This screening covered 9 copper vacancies. Their maximum shift of a host atom and outward shift of the neighbours were computed with PET-MAD-S 1.6 in UPET 0.3.1 and are collected in the table.

```
crystal    crystal structure                                                                                 defect  max. shift of a host atom (Å)  mean outward shift of neighbours (Å)
CaCuO2                P4/mmm                                                           Cu vacancy, cell of 31 atoms                            0.1                                 0.113
TiCu                  P4/mmm                                                           Cu vacancy, cell of 31 atoms                            0.1                                -0.018
Cu3Se2               P-42_1m                                             Cu vacancy (7-fold site), cell of 29 atoms                            0.1                                -0.059
Cu3TeS3Cl                 Cm  Cu vacancy (site 1 of 2), +0.5% biaxial strain in the (11-20) plane, cell of 31 atoms                            0.1                                 0.028
Cu2ZnSnS4              I-42m                                                           Cu vacancy, cell of 31 atoms                            0.1                                -0.041
Al6Cu5Ir                Pmmm                                            Cu vacancy (next to 8 Al), cell of 23 atoms                            0.1                                -0.076
MgCu2            cubic Laves                                                           Cu vacancy, cell of 23 atoms                            0.0                                -0.043
CuIr                 WC type                                                           Cu vacancy, cell of 35 atoms                            0.0                                -0.021
Al4CuRu                 R-3m                                                           Cu vacancy, cell of 23 atoms                            0.0                                 0.039
```

The outward shift of the neighbours and the maximum shift of a host atom appear to vary independently here. The largest outward shift of the neighbours in the table, 0.113 Å, is found for the Cu vacancy in CaCuO2. At the other end, the Cu vacancy in Al6Cu5Ir has the smallest outward shift of the neighbours, -0.076 Å.